Here are calculated values for 8 crystals with the hcp structure, covering Young's modulus, Poisson's ratio and lattice parameter c, obtained with SevenNet-l3i5 using SevenNet.

| crystal | Young's modulus (GPa) | Poisson's ratio | c (Å) |
|---|---|---|---|
| Y | 38.1 | 0.3409 | 5.7119 |
| Sc | 83.0 | 0.2604 | 5.1954 |
| Al | 48.1 | 0.3922 | 4.7658 |
| Ti | 48.7 | 0.4313 | 4.6214 |
| Pd | 133.9 | 0.3636 | 4.5917 |
| Tc | 152.7 | 0.4128 | 4.4228 |
| Ir | 301.2 | 0.3552 | 4.4200 |
| Be | 160.9 | 0.3010 | 3.6143 |

Of all the entries, Ti shows the highest Poisson's ratio (0.4313) and Sc the lowest (0.2604). Sorting by Young's modulus tells little about the Poisson's ratio here, as the two do not appear to be related.